Here you will find 8 crystals that contain carbon, each with its Grüneisen parameter and density. None of these values are measured. They come from PET-OMAD-S calculations run in UPET 0.3.1.

```
crystal,structure,Grüneisen parameter at 300 K,density (g/cm³)
Ti3NbC4,Pm-3m,1.961,5.80
SiC,zinc blende,0.690,3.22
Hf3TiC4,Pm-3m,1.731,11.16
Ti2VCN2,I4/mmm,1.366,5.64
SiC7,P-43m,0.865,3.42
MgCO3,R-3c,1.135,3.01
K2PdC2,P-3m1,1.147,2.96
TaNbC2,R-3m,2.127,11.25
```

As a rule, the Grüneisen parameter is larger where the density is higher. This is a tendency, not a strict law. SiC and K2PdC2 are an example where the tendency fails: the density of SiC is higher (3.22 g/cm³ against 2.96 g/cm³), and still its Grüneisen parameter, 0.690, is smaller than the 1.147 found for K2PdC2. The density ranges from 2.96 g/cm³ for K2PdC2 to 11.25 g/cm³ for TaNbC2.